# Calculated maximum zone-centre phonon frequency without LO shift, electronic permittivity, band gap and density of crystals of space group C222_1 that contain oxygen

For 7 crystals of space group C222_1 that contain oxygen, the maximum zone-centre phonon frequency without LO shift, electronic permittivity, band gap and density were computed with PBEsol. The program used was VASP. The table summarises the results.

| crystal | max. phonon at Γ, no LO shift (cm⁻¹) | electronic relative permittivity | band gap (eV) | density (g/cm³) |
|---|---|---|---|---|
| CO2 | 1257.14 | 3.24 | 6.9 | 3.080 |
| SiCO4 | 1206.89 | 2.78 | 6.4 | 2.825 |
| SiO2 | 1239.26 | 2.21 | 5.6 | 2.162 |
| NaLiAl2O4 | 863.55 | 2.70 | 4.1 | 2.645 |
| GeO2 | 1030.41 | 2.77 | 3.4 | 3.549 |
| SnSiO4 | 1036.14 | 2.82 | 3.0 | 3.591 |
| SnO2 | 909.00 | 3.01 | 2.2 | 3.697 |

When we compare band gap and maximum zone-centre phonon frequency without LO shift, we find that the two tend to rise together: a larger band gap mostly goes with a higher maximum zone-centre phonon frequency without LO shift. The tendency does not hold for every pair. Compare NaLiAl2O4 and SnSiO4: NaLiAl2O4 has the larger band gap (4.1 eV against 3.0 eV), while its maximum zone-centre phonon frequency without LO shift is lower (863.55 cm⁻¹ against 1036.14 cm⁻¹). The band gap ranges from 2.2 eV for SnO2 to 6.9 eV for CO2.